### Calculated mean nearest-neighbour distance and density for crystals that contain bismuth

The table lists the mean nearest-neighbour distance and density of 10 crystals that contain bismuth, calculated with SevenNet-0 in SevenNet. Unlike the other columns, the mean atomic mass follows directly from the formula.

```
crystal     structure  mean atomic mass (u)  mean nearest-neighbour distance (Å)  density (g/cm³)
KSrZrBiO6       F-43m                    52                               2.2736              5.8
ZnCdSi2Bi4        I-4                   134                               2.7641              6.7
NaSn2BiO6        P4mm                    57                               2.1270              6.7
Ce2BiO2        I4/mmm                   104                               2.5810              8.1
Sn2Bi2O7        Fd-3m                    70                               2.1575              8.2
Bi4PClO4         C2/m                    97                               2.4625              8.6
Bi4N3F3          C2/m                    93                               2.3589              8.8
HgRuBiP           R3m                   135                               2.6041              9.9
LiPd2Bi       Heusler                   107                               2.8442             10.0
Au3Bi2          P-3m1                   202                               2.9059             13.4
```

Crystals with a larger mean nearest-neighbour distance mostly have a higher mean atomic mass as well. LiPd2Bi and HgRuBiP go against this tendency: LiPd2Bi has the larger mean nearest-neighbour distance (2.8442 Å against 2.6041 Å), yet its mean atomic mass is lower (107 u against 135 u).

The calculations do not establish that all of these crystals can be made. Some of them are purely theoretical.